Volume per atom, lattice parameter b and lattice parameter c of crystals of space group P2_1/m that contain fluorine

Below are volume per atom, lattice parameter b and lattice parameter c of 7 crystals of space group P2_1/m that contain fluorine. All values were calculated with PET-MAD-S 1.6 in UPET 0.3.1.

\begin{tabular}{lrrr}
\hline
crystal & volume per atom (Å³) & b (Å) & c (Å) \\
\hline
NaMoO3F & 13.4 & 3.68 & 7.234 \\
BaSrZn2N2F2 & 15.2 & 3.74 & 8.689 \\
CaPbF4 & 14.3 & 3.80 & 7.278 \\
Ba2BrClF2 & 24.5 & 4.46 & 8.923 \\
Ba2Cd2BiAsF2 & 25.1 & 4.54 & 9.731 \\
Ba2IBrF2 & 27.4 & 4.59 & 9.213 \\
Ba2HI2F & 29.1 & 4.70 & 9.404 \\
\hline
\end{tabular}

Volume per atom ranges from 13.4 Å³ for NaMoO3F to 29.1 Å³ for Ba2HI2F. The volume per atom and the lattice parameter b tend to rise together: a larger volume per atom mostly comes with a larger lattice parameter b. BaSrZn2N2F2 does not fit this trend. Its volume per atom is larger than that of CaPbF4 (15.2 Å³ against 14.3 Å³), yet its lattice parameter b is smaller (3.74 Å against 3.80 Å).